For 10 crystals of space group Amm2, the transverse speed of sound, maximum zone-centre phonon frequency without LO shift, Young's modulus and minimum optical phonon frequency were calculated with PET-MAD-S 1.6 in UPET and are given in the table.

```
crystal     transverse speed of sound (km/s)  max. phonon at Γ, no LO shift (cm⁻¹)  Young's modulus (GPa)  min. optical phonon at Γ (cm⁻¹)
LiBC5                                    6.7                               1323.55                  229.8                            235.7
TlSbF8                                   1.7                                723.51                   44.2                             19.6
SrLaAuSi3                                2.5                                425.59                   97.3                             49.7
W2Si3Ge                                  3.9                                416.18                  383.0                            154.0
AlGa3Sb2P2                               2.8                                382.75                   92.0                             52.7
Al4SbAs3                                 3.0                                369.89                   90.0                             57.6
CdCu3SeS3                                1.7                                314.71                   39.8                             43.2
In3TlAs3P                                2.0                                287.42                   63.7                             30.2
ZrTiGe2                                  2.4                                266.25                  103.6                             60.4
Ca2ZnAg                                  2.0                                173.53                   41.2                             97.1
```

The highest minimum optical phonon frequency in the table is found for LiBC5 (235.7 cm⁻¹), the lowest for TlSbF8 (19.6 cm⁻¹). Where the minimum optical phonon frequency is higher, the transverse speed of sound is usually higher too. This does not hold for Ca2ZnAg and AlGa3Sb2P2. The minimum optical phonon frequency of Ca2ZnAg is higher, 97.1 cm⁻¹ against 52.7 cm⁻¹, while its transverse speed of sound is lower, 2.0 km/s against 2.8 km/s. Whether all of these crystals can be made is not shown by calculations of this kind. Some of them exist only on paper.